Crystals of three elements and their degree of spin polarisation near the Fermi level, maximum atomic spin moment and density of states near the Fermi level

We calculated the degree of spin polarisation near the Fermi level, maximum atomic spin moment and density of states near the Fermi level of 8 crystals of three elements with PBE, using SIESTA, and collected the results in the table. Before these calculations, the structures had been relaxed with a different method, LDA. The formula alone determines the mean atomic mass, so that column is not a result of the calculations.

| crystal | mean atomic mass (u) | degree of spin polarisation (%) | max. spin moment of an atom (μB) | DOS within 0.2 eV of the Fermi level (states/eV per atom) |
|---|---|---|---|---|
| Fe2CoNi (Pmmm) | 57.33 | 5.55 | 2.284 | 1.16 |
| TaCrC2 (R-3m) | 64.24 | 29.87 | 1.779 | 0.47 |
| ScTiO3 (R3c) | 28.16 | 33.85 | 0.703 | 0.34 |
| Co5NiPd2 (P3m1) | 70.77 | 60.02 | 1.751 | 0.93 |
| Co3Ni3Pt2 (P-4m2) | 92.88 | 64.92 | 1.726 | 1.20 |
| TiNbO4 (P-4m2) | 34.13 | 84.04 | 0.462 | 0.71 |
| CdNiO2 (P3m1) | 50.78 | 85.47 | 1.553 | 0.53 |
| TiAlO3 (R3c) | 24.57 | 99.96 | 0.883 | 0.48 |

Compare the mean atomic mass and maximum atomic spin moment columns: a higher mean atomic mass tends to go with a larger maximum atomic spin moment. One pair that goes against it is Co3Ni3Pt2 (mean atomic mass 92.88 u, maximum atomic spin moment 1.726 μB) and Fe2CoNi (mean atomic mass 57.33 u, maximum atomic spin moment 2.284 μB). Co3Ni3Pt2 has the higher mean atomic mass, yet its maximum atomic spin moment is smaller. The same happens with TiNbO4 and TiAlO3: the mean atomic mass of TiNbO4 is higher (34.13 u against 24.57 u), but its maximum atomic spin moment of 0.462 μB is smaller than the 0.883 μB of TiAlO3. The maximum atomic spin moment ranges from 0.462 μB for TiNbO4 up to 2.284 μB for Fe2CoNi. The 3 crystals that contain titanium have a mean maximum atomic spin moment of 0.683 μB, the others one of 1.819 μB.